**Arsenic-doped crystals: maximum gap near the Fermi level and distance to the site's neighbours**

Please find below the maximum gap near the Fermi level and distance to the site's neighbours of 20 arsenic-doped crystals, which I calculated with GFN1-xTB in tblite.

```
crystal    crystal structure                                                                 defect  max. gap near the Fermi level (eV)  mean distance to neighbours (Å)
C                    diamond    As-doped, +0.5% biaxial strain in the (111) plane, cell of 32 atoms                               3.257                           1.8107
SiC5                    P3m1  As-doped, +0.75% biaxial strain in the (0001) plane, cell of 54 atoms                               1.143                           1.9219
BP                     I-4m2    As-doped, +1.6% biaxial strain in the (001) plane, cell of 32 atoms                               1.906                           2.0389
PtSe2                      –                                      As-doped, sheet, cell of 36 atoms                               0.751                           2.4217
Si5Ge3                 P-43m                                             As-doped, cell of 64 atoms                               0.301                           2.4826
WS2                        –                                      As-doped, sheet, cell of 36 atoms                               2.113                           2.5067
WSeS                    P3m1                                             As-doped, cell of 36 atoms                               0.594                           2.5263
SiGe                      Cm                                             As-doped, cell of 36 atoms                               0.365                           2.5271
WSe2                P6_3/mmc   As-doped, +2.4% biaxial strain in the (0001) plane, cell of 24 atoms                               0.382                           2.5306
WMoS4                    R3m     As-doped, +1% biaxial strain in the (0001) plane, cell of 24 atoms                               0.420                           2.5356
Si3Ge5                  P3m1                                             As-doped, cell of 72 atoms                               0.238                           2.5365
W3MoSe3S5                 Cm                                             As-doped, cell of 24 atoms                               0.914                           2.5402
W2SeS3                Pmn2_1                                             As-doped, cell of 24 atoms                               0.867                           2.5539
WMoSe3S                 P3m1     As-doped, −2% biaxial strain in the (0001) plane, cell of 24 atoms                               0.463                           2.5559
MoSe2                      –                                      As-doped, sheet, cell of 36 atoms                               1.304                           2.5568
WMo3Se3S5                 Pm                                             As-doped, cell of 24 atoms                               0.989                           2.5883
Mo4Se7S                 P3m1                                             As-doped, cell of 36 atoms                               0.429                           2.6144
MoSeS                  P-6m2                                             As-doped, cell of 24 atoms                               0.655                           2.6154
Mo4Se5S3                P3m1                                             As-doped, cell of 36 atoms                               0.391                           2.6176
MoS2                P6_3/mmc  As-doped, +0.75% biaxial strain in the (0001) plane, cell of 24 atoms                               0.917                           2.6355
```

As far as this table shows, the distance to the site's neighbours gives no clear indication of the maximum gap near the Fermi level. At 2.6355 Å, the distance to the site's neighbours of As-doped MoS2 is the largest in the table. That of As-doped C, at 1.8107 Å, is the smallest.